What follows are 11 crystals that contain titanium with their density of states near the Fermi level and density. Every value comes from our own LDA calculations in GPAW.

```
crystal	structure	DOS within 0.2 eV of the Fermi level (states/eV per atom)	density (g/cm³)
TiAl5Cu	P4/mmm	0.6	3.9
Ti4ZnSnN2	P-6m2	0.6	6.4
ZrTi3Si4	Pmmm	0.6	4.9
HfTiSi2	Pmmm	0.5	7.7
TiZnCu2	Heusler	0.4	8.0
ZrTiSi3Ge	C2	0.3	5.4
TiTa2NbC4	Cmmm	0.3	10.9
TiTaAl6	Cmmm	0.3	5.3
HfTiCN	P4/mmm	0.3	9.9
TiTaSi4	F222	0.3	6.8
TiS2	P6_3mc	0.2	3.5
```

Of all the entries, TiTa2NbC4 has the highest density, at 10.9 g/cm³, and TiS2 has the lowest, at 3.5 g/cm³. Knowing the density of states near the Fermi level of a crystal here does not tell you much about its density.